Using the unnamed code, I obtained the degree of spin polarisation near the Fermi level and minimum optical phonon frequency of 7 crystals that contain ruthenium at the PBEsol level. These calculated values are listed in the table.

| crystal | structure | degree of spin polarisation (%) | min. optical phonon at Γ (cm⁻¹) |
|---|---|---|---|
| MnAlRu2 | Heusler | 50.44 | 239.02 |
| Fe2NiRu | P4/mmm | 11.21 | 173.05 |
| Cu2AgRu | I-4m2 | 38.38 | 141.03 |
| Ba2TiRuO6 | Fm-3m | 59.95 | 128.26 |
| AgRu3 | Cu3Au type | 17.60 | 94.96 |
| Sr2ScRuO6 | Fm-3m | 24.81 | -122.75 |
| SrCaRu2O6 | I-42m | 19.98 | -130.55 |

I see no systematic connection between the minimum optical phonon frequency and the degree of spin polarisation near the Fermi level in these data. The 3 crystals that contain oxygen have a mean minimum optical phonon frequency of -41.68 cm⁻¹, compared with 162.02 cm⁻¹ for the remaining ones.

Negative values in the table of phonon frequencies stand for imaginary frequencies. Where they appear, the structure is not stable in the form considered here.